### Calculated band gap and electron affinity of films that contain oxygen

The band gap and electron affinity given here for 11 films that contain oxygen come from PBEsol calculations in VASP.

| crystal | crystal structure | film | band gap (eV) | electron affinity (eV) |
|---|---|---|---|---|
| BaLaYHfO6(001) | – | 9 Å, Y at the surface | 3.3 | 1.502 |
| Al2O3(0001) | R-3c | 10.8 Å | 4.8 | 1.722 |
| MgO2(11-20) | R-3m | 4.8 Å | 2.0 | 2.238 |
| SiO2(101) | rutile | 4.5 Å | 5.2 | 2.398 |
| Gd2O3(0001) | P-3m1 | 5.8 Å | 2.9 | 2.917 |
| CaAlInO4(11-20) | R3m | 8.5 Å | 2.0 | 3.001 |
| Sc2O3(0001) | R-3c | 7.1 Å | 4.8 | 3.600 |
| MgZn2O3(11-20) | P3m1 | 9.7 Å | 1.6 | 4.072 |
| ZnSiO3(11-20) | R3m | 11.0 Å | 2.6 | 4.268 |
| In2O3(0001) | R-3c | 14.5 Å | 1.2 | 5.157 |
| V2O5(010) | – | 12 Å, O at the surface | 1.2 | 5.456 |

A larger electron affinity tends to go with a smaller band gap. Against this, Sc2O3(0001) has a larger electron affinity than MgO2(11-20) (3.600 eV against 2.238 eV) but a larger band gap (4.8 eV against 2.0 eV).